### Calculated minimum direct gap, electronic permittivity and elastic constant C12 for crystals that contain indium

Here are 9 crystals that contain indium. The columns show minimum direct gap, electronic permittivity and elastic constant C12. These are calculated values. The method is PBEsol, and the program is VASP.

```
crystal             minimum direct gap (eV)  electronic relative permittivity  C12 (GPa)
Y2ScInN4 (R-3m)                         1.4                              9.88        106
Sc2Al3InN6 (P-3m1)                      1.9                              7.79        129
LiInTe2 (I-42d)                         1.5                              7.35         20
ScAl2InN4 (I-4)                         2.8                              6.01        140
Al2GaInN4 (P-42m)                       1.9                              5.71        143
Sc2GaInO6 (P-3m1)                       2.1                              4.78        210
ScInO3 (P6_3/mmc)                       2.3                              4.68        172
AlIn3O6 (R3)                            1.8                              4.59        155
Lu2GaInO6 (R3)                          2.6                              4.56        146
```

Among these crystals, Sc2GaInO6 has the highest elastic constant C12. LiInTe2 has the lowest one. There is an inverse trend here. Where the electronic permittivity is higher, the elastic constant C12 is mostly lower. Not every pair fits. Sc2GaInO6 has the higher electronic permittivity, 4.78 compared with 4.56 for Lu2GaInO6. Its elastic constant C12, 210 GPa, is higher than the 146 GPa of Lu2GaInO6. The mean elastic constant C12 is 171 GPa for the 4 crystals that contain oxygen. It is 108 GPa for the remaining ones.